### Results for point defects in crystals that contain tantalum: maximum atomic spin moment, change in volume per atom, maximum gap near the Fermi level and distance to the site's neighbours

For 9 point defects in crystals that contain tantalum, the maximum atomic spin moment, change in volume per atom, maximum gap near the Fermi level and distance to the site's neighbours were calculated with PBE in the unnamed plane-wave code. The values are collected in the following table.

| crystal | crystal structure | defect | max. spin moment of an atom (μB) | change in volume (%) | max. gap near the Fermi level (eV) | mean distance to neighbours (Å) |
|---|---|---|---|---|---|---|
| Lu2TaNbO8 | P2 | P-doped, cell of 24 atoms | 0.4 | 13.62 | 1.464 | 2.485 |
| YScTa2O8 | P2 | 6.25% F | 0.2 | 1.58 | 3.894 | 2.235 |
| TaNbAl2N4O2 | P1 | 6.25% C | 0.4 | 0.96 | 1.418 | 1.983 |
| TaNb2BiO10 | Amm2 | Mo-doped, cell of 28 atoms | 0.1 | 0.82 | 0.712 | 1.864 |
| Ta2O5 | Cmmm | 3.33% N | 0.5 | 0.40 | 1.316 | 2.090 |
| TaVO5 | P2_1/m | 5% N | 0.4 | 0.07 | 0.897 | 1.655 |
| ScTaO4 | C2/c | Ti-doped, cell of 24 atoms | 0.7 | −0.20 | 3.115 | 2.273 |
| TaAlN2O | Cc | Ti-doped, cell of 30 atoms | 0.4 | −0.42 | 2.791 | 1.900 |
| LaYTa2O8 | C2 | Zr-doped, cell of 48 atoms | 0.3 | −1.14 | 3.770 | 2.330 |

Among these crystals, YScTa2O8 with 6.25% F has the largest maximum gap near the Fermi level, at 3.894 eV, and Mo-doped TaNb2BiO10 the smallest, at 0.712 eV. For most pairs of crystals, the one with the larger maximum gap near the Fermi level also has the larger distance to the site's neighbours. One counterexample is YScTa2O8 with 6.25% F, whose maximum gap near the Fermi level of 3.894 eV is larger than that of P-doped Lu2TaNbO8 (1.464 eV). Its distance to the site's neighbours of 2.235 Å is nevertheless smaller than the 2.485 Å found for P-doped Lu2TaNbO8. Another counterexample is given by Ti-doped TaAlN2O and Ta2O5 with 3.33% N. With 2.791 eV, the maximum gap near the Fermi level of Ti-doped TaAlN2O is larger than the 1.316 eV of Ta2O5 with 3.33% N, whereas the distance to the site's neighbours of Ti-doped TaAlN2O, 1.900 Å, is smaller than that of Ta2O5 with 3.33% N, 2.090 Å. The 3 crystals that contain niobium have a mean maximum gap near the Fermi level of 1.198 eV, while the others average 2.631 eV.